### Comparing crystals of the NiAs type by volume per atom and lattice parameter c

Below you will find 13 crystals of the NiAs type. Their volume per atom and lattice parameter c were calculated with WC, and Quantum ESPRESSO 7.5 was the program used.

| crystal | volume per atom (Å³) | c (Å) |
|---|---|---|
| PtB | 10.881 | 3.661 |
| RhB | 10.028 | 4.099 |
| NiSb | 16.960 | 5.079 |
| NbTe | 23.002 | 5.268 |
| LiAu | 18.151 | 5.360 |
| PtSn | 20.244 | 5.455 |
| PtBi | 22.831 | 5.500 |
| PdPb | 21.590 | 5.539 |
| AuSn | 22.608 | 5.550 |
| BeTe | 18.921 | 5.998 |
| MgSe | 20.402 | 6.406 |
| PbSe | 28.730 | 7.487 |
| PbTe | 33.981 | 7.857 |

One trend stands out: when the lattice parameter c is larger, the volume per atom is in most cases larger too. Looking closely, BeTe and NbTe do not fit the pattern. The lattice parameter c is 5.998 Å for BeTe and 5.268 Å for NbTe, while the volume per atom is 18.921 Å³ for BeTe and 23.002 Å³ for NbTe, so the volume per atom of BeTe is smaller. If we average separately, the 3 crystals that contain lead reach a mean volume per atom of 28.100 Å³, and the rest reach 18.403 Å³. The largest volume per atom belongs to PbTe, at 33.981 Å³. At the other end sits RhB, whose volume per atom of 10.028 Å³ is the smallest in the table.